For 12 crystals that contain ruthenium, the mean nearest-neighbour distances were calculated with SevenNet-0 in SevenNet, and the results are collected in the table. Mean atomic masses are given for reference. They follow from the chemical formulas and are not results of the calculations.

```
crystal     structure  mean atomic mass (u)  mean nearest-neighbour distance (Å)
Nb3Ru2C2N3       Amm2                    55                               2.1967
RhRu           P4/nmm                   102                               2.6033
Rh3Ru        P6_3/mmc                   102                               2.6945
ZrRuPb2O6        C2/m                    70                               2.1382
Ni2Pt2RhRu         C2                   119                               2.6153
Al2CuRu        P4/mmm                    55                               2.5835
BaSrTiRuO6     P4/mmm                    47                               2.1482
RuPbO3         I4/mcm                    71                               2.1051
TiRuGe2O8        Imm2                    35                               1.9175
Ba2LiRuO6       Fm-3m                    48                               2.1367
Ru4SiGe         P-6m2                    84                               2.4860
Ca2ZrRuO6      P4/mmm                    37                               2.1550
```

Of the crystals in the table, Rh3Ru has the largest mean nearest-neighbour distance at 2.6945 Å, and TiRuGe2O8 has the smallest, at 1.9175 Å. The mean nearest-neighbour distance generally follows the mean atomic mass. A higher mean atomic mass usually comes with a larger mean nearest-neighbour distance, though not in every case. One counterexample is RuPbO3, whose mean atomic mass of 71 u is higher than that of Ca2ZrRuO6 (37 u), although its mean nearest-neighbour distance, 2.1051 Å, is smaller than the 2.1550 Å of Ca2ZrRuO6.